**Calculated minimum direct gaps of crystals that contain titanium**

This table holds calculated minimum direct gaps for 6 crystals that contain titanium. The method was LDA, run in ABINIT. The crystal structures were relaxed beforehand with PBE+D3(BJ). The column of mean atomic mass is not output of the calculations. It is taken from the formula.

```
crystal  structure  minimum direct gap (eV)  mean atomic mass (u)
Ti2CO2       I-4m2                     0.79                  27.9
TiSnS4       P-3m1                     0.45                  49.1
TiPbI6          R3                     0.82                 127.1
TiPbBr6         R3                     1.39                  91.8
TiSnS4        P3m1                     0.49                  49.1
TiCl4         P2/c                     2.33                  37.9
```

The minimum direct gap is largest for TiCl4 and smallest for TiSnS4 (P-3m1). The values are 2.33 eV and 0.45 eV. Sorting by the minimum direct gap does not sort the mean atomic mass in any clear way.